**The ionisation energy, minimum direct gap and electron affinity of films with (110) faces that contain selenium**

Calculations with LDA in GPAW provide the ionisation energy, minimum direct gap and electron affinity of 7 films with (110) faces that contain selenium, which are set out in the table below. The calculations start from crystal structures that had already been relaxed with r2SCAN.

```
crystal	crystal structure	film	ionisation energy (eV)	minimum direct gap (eV)	electron affinity (eV)
HgSe(110)	zinc blende	10.9 Å	5.488	0.262	5.2
SnSeS(110)	Imma	8.0 Å	5.798	0.573	5.2
InCuSe2(110)	I-42d	8.2 Å	5.276	0.611	4.7
Pb2TeSe(110)	P4mm	9.5 Å	4.893	0.564	4.3
ZnSe(110)	zinc blende	8.0 Å	5.907	1.758	4.1
MgSe(110)	zinc blende	16.8 Å	6.404	2.544	3.9
Pb2SeS(110)	P4/mmm	12.0 Å	4.737	1.064	3.7
```

As a rough tendency, rather than a strict rule, the electron affinity is smaller for those crystals whose minimum direct gap is larger. The comparison between SnSeS(110) and Pb2TeSe(110) does not fit this picture. The minimum direct gap of SnSeS(110) is 0.573 eV, larger than the 0.564 eV of Pb2TeSe(110), but the electron affinity of SnSeS(110) is larger, at 5.2 eV compared with 4.3 eV. Of all the crystals listed, MgSe(110) shows the largest minimum direct gap (2.544 eV), while the smallest minimum direct gap belongs to HgSe(110) (0.262 eV).